**Calculated volume per atom and band gap for crystals that contain oxygen**

The table below gives the volume per atom and band gap of 11 crystals that contain oxygen, calculated with PBE in Quantum ESPRESSO 7.5. The mean atomic mass is not a calculated result but follows directly from the chemical formula.

| crystal | volume per atom (Å³) | band gap (eV) | mean atomic mass (u) |
|---|---|---|---|
| CO2 (I-4m2) | 8.21 | 7.612 | 14.67 |
| TiGeO4 (Pmmm) | 10.26 | 1.337 | 30.75 |
| Al2TeO6 (P-42_1m) | 10.33 | 0.000 | 30.84 |
| K2NbVO6 (Fm-3m) | 12.09 | 0.570 | 31.80 |
| ZrTiZn2O6 (C2/m) | 12.83 | 2.293 | 36.58 |
| CaCdCo4O8 (F-43m) | 10.84 | 0.758 | 36.87 |
| Sr2TiSnO6 (P4/mbm) | 12.92 | 1.998 | 43.78 |
| TaNb3O10 (Pm) | 17.73 | 2.600 | 44.26 |
| Ru3O4 (Fd-3m) | 11.59 | 0.000 | 52.46 |
| Ba2ZrO4 (I4/mmm) | 17.30 | 3.103 | 61.41 |
| Y2TeO2 (I4/mmm) | 19.39 | 1.049 | 67.48 |

The largest volume per atom in the table belongs to Y2TeO2 (19.39 Å³). The smallest volume per atom belongs to CO2 (8.21 Å³). As a rule, though not without exceptions, the crystals with a larger volume per atom are also those with a higher mean atomic mass. One departure from the trend involves K2NbVO6 and CaCdCo4O8. The volume per atom is 12.09 Å³ for K2NbVO6 and 10.84 Å³ for CaCdCo4O8, whereas the mean atomic mass is 31.80 u and 36.87 u respectively, so the mean atomic mass of K2NbVO6 is lower despite its larger volume per atom.